**Films that contain phosphorus, calculated minimum direct gap and ionisation energy**

For 13 films that contain phosphorus we have calculated the minimum direct gap and ionisation energy with MS2, and the runs were done in GPAW 26.7.0. The results are tabulated below. Before these calculations, all structures were relaxed with PBE.

```
crystal,crystal structure,film,minimum direct gap (eV),ionisation energy (eV)
Ga2AsP(100),Pmn2_1,5.9 Å,1.51,5.675
Ga3SbAsP(11-20),P3m1,6.2 Å,0.54,5.187
Al2GaP3(11-20),P3m1,3.9 Å,2.61,6.203
GaPO4(100),I-4,10.0 Å,3.44,8.585
B2PN(11-20),R3m,10.2 Å,1.11,4.989
AlGa3As2P2(010),Cm,8.0 Å,1.76,5.506
Al2GaAs2P(010),Cm,8.0 Å,1.73,5.649
Ga2SbP(110),Pmn2_1,10.7 Å,1.14,5.032
AlP(10-10),wurtzite,16.8 Å,2.39,5.965
GaP(110),zinc blende,15.6 Å,2.08,5.579
Na3PSe4(100),P-42_1c,11.1 Å,2.02,5.708
AlGaInP3(010),Cm,4.0 Å,2.44,5.935
AlGa2P3(010),Imm2,17.5 Å,1.98,5.782
```

The minimum direct gap is largest for GaPO4(100) (3.44 eV) and smallest for Ga3SbAsP(11-20) (0.54 eV). Where the ionisation energy is higher, the minimum direct gap is mostly larger as well, though not in every case.

Ga2AsP(100) goes against this: its ionisation energy is higher than that of AlGa3As2P2(010) (5.675 eV against 5.506 eV), yet its minimum direct gap is smaller (1.51 eV against 1.76 eV). Likewise for AlGa2P3(010) and GaP(110), where AlGa2P3(010) has the higher ionisation energy of the two at 5.782 eV (against 5.579 eV for GaP(110)) but a minimum direct gap of 1.98 eV, which is smaller than the 2.08 eV found for GaP(110). Mean minimum direct gap: 1.39 eV for the 4 crystals that contain arsenic, 2.13 eV for all the others.